**Table of density of states near the Fermi level, change in volume per atom and distance to the site's neighbours: point defects in crystals that contain scandium**

This memo covers 6 point defects in crystals that contain scandium. Their density of states near the Fermi level, change in volume per atom and distance to the site's neighbours were calculated with CP2K using LDA, and the results are tabulated below.

```
crystal    crystal structure                                             defect  DOS within 0.4 eV of the Fermi level (states/eV per atom)  change in volume (%)  mean distance to neighbours (Å)
Mg2Sc               P6_3/mmc                                           6.25% Al                                                        1.0                −1.534                             3.12
Sc2C               CdI2 type                          B-doped, cell of 27 atoms                                                        0.9                 1.404                             2.31
ScAlInAs3               P3m1                                            16.7% C                                                        0.4                −8.357                             2.38
ScAl3                 P4/mmm  4.17% Ge, −1.5% biaxial strain in the (001) plane                                                        0.3                 0.218                             2.86
ScB2                  P6/mmm                          N-doped, cell of 24 atoms                                                        0.3                −2.121                             1.77
YSc4N5                I4/mmm                                              20% O                                                        0.1                −1.369                             2.31
```

At the top of the range for change in volume per atom is B-doped Sc2C, with 1.404 %. At the bottom is ScAlInAs3 with 16.7% C, with −8.357 %. No clear trend links change in volume per atom with distance to the site's neighbours across these crystals.